These 13 zinc-doped crystals are listed with their change in volume per atom and distance to the site's neighbours, which we calculated with PBEsol in GPAW.

```
crystal      crystal structure                      defect  change in volume (%)  mean distance to neighbours (Å)
Ta2Cu3                  I4/mmm  Zn-doped, cell of 25 atoms                 0.505                             2.68
Al3BAs4                   Amm2  Zn-doped, cell of 32 atoms                 2.191                             2.49
Li2Si                     R-3m  Zn-doped, cell of 24 atoms                −2.217                             2.83
AlAs                  wurtzite  Zn-doped, cell of 36 atoms                −0.226                             2.44
Al2In3AsP4                  Cm  Zn-doped, cell of 30 atoms                −1.705                             2.38
NbAl12                    Im-3  Zn-doped, cell of 26 atoms                −0.336                             2.84
Li2S              antifluorite  Zn-doped, cell of 48 atoms                 0.061                             2.40
Al3Ga2InAs6                 Pm  Zn-doped, cell of 24 atoms                −0.509                             2.45
Cu3SbSe4                 I-42m  Zn-doped, cell of 32 atoms                 1.062                             2.45
GeB12C2                     Cm  Zn-doped, cell of 30 atoms                 3.417                             2.16
Ga3AlAs4                  Pmm2  Zn-doped, cell of 32 atoms                −0.366                             2.43
NbAl5                     R-3c  Zn-doped, cell of 36 atoms                −0.061                             2.82
Zr2Si                   I4/mcm  Zn-doped, cell of 24 atoms                 0.373                             2.79
```

The change in volume per atom spans from Zn-doped Li2Si, at −2.217 %, to Zn-doped GeB12C2, at 3.417 %. Sorting by distance to the site's neighbours does not put the change in volume per atom in any recognisable order.